# Ionisation energy and band gap across films that contain arsenic

Below are the ionisation energy and band gap of 20 films that contain arsenic, each calculated with HSE06@PBE using GPAW. Before these calculations, all structures were relaxed with r2SCAN.

\begin{tabular}{lrrrr}
\hline
crystal & crystal structure & film & ionisation energy (eV) & band gap (eV) \\
\hline
AlIn2Sb2As(010) & Imm2 & 6.6 Å & 5.061 & 0.8 \\
IrAs2(010) & P2\_1/c & 6.1 Å & 5.286 & 0.8 \\
GaAs(110) & zinc blende & 6.1 Å & 5.389 & 0.9 \\
BaCd2As2(10-11) & P-3m1 & 13.9 Å & 4.642 & 0.9 \\
AlGa4As4P(100) & Imm2 & 6.0 Å & 5.569 & 0.9 \\
BAs(110) & zinc blende & 11.8 Å & 5.479 & 0.9 \\
Al2B3As5(100) & C2 & 8.2 Å & 4.873 & 1.2 \\
AlIn2As3(010) & Imm2 & 18.9 Å & 5.261 & 1.3 \\
AlGa2SbAs2(100) & I-4m2 & 8.2 Å & 5.093 & 1.4 \\
CaBe2As2(11-20) & P-3m1 & 5.8 Å & 4.538 & 1.4 \\
AlGa2As3(010) & Imm2 & 18.1 Å & 5.446 & 1.5 \\
Al2GaAsP2(010) & Imm2 & 9.8 Å & 5.838 & 1.6 \\
AlIn2As2P(010) & Imm2 & 12.5 Å & 5.276 & 1.7 \\
GaAlAs2(100) & Pmn2\_1 & 8.1 Å & 5.562 & 1.7 \\
MgSnAs2(110) & I-42d & 4.3 Å & 5.840 & 1.9 \\
AlGa4As5(010) & Cm & 4.0 Å & 5.719 & 2.3 \\
Al2In3As3P2(010) & Cm & 4.1 Å & 5.856 & 2.5 \\
Al4GaAs5(010) & Cm & 4.0 Å & 6.012 & 2.6 \\
YAsO4(110) & I4\_1/amd & 7.5 Å & 8.863 & 5.5 \\
RbAsF6(11-20) & R-3 & 7.6 Å & 11.297 & 8.2 \\
\hline
\end{tabular}

On the whole, the band gap follows the ionisation energy: a higher ionisation energy mostly comes with a larger band gap. Compare IrAs2(010) with CaBe2As2(11-20): IrAs2(010) has the higher ionisation energy (5.286 eV versus 4.538 eV), but a band gap (0.8 eV) that is smaller than that of CaBe2As2(11-20) (1.4 eV). I find another exception in AlGa4As4P(100) and AlIn2As2P(010): AlGa4As4P(100) has the higher ionisation energy of the two (5.569 eV versus 5.276 eV) and still shows a smaller band gap (0.9 eV versus 1.7 eV).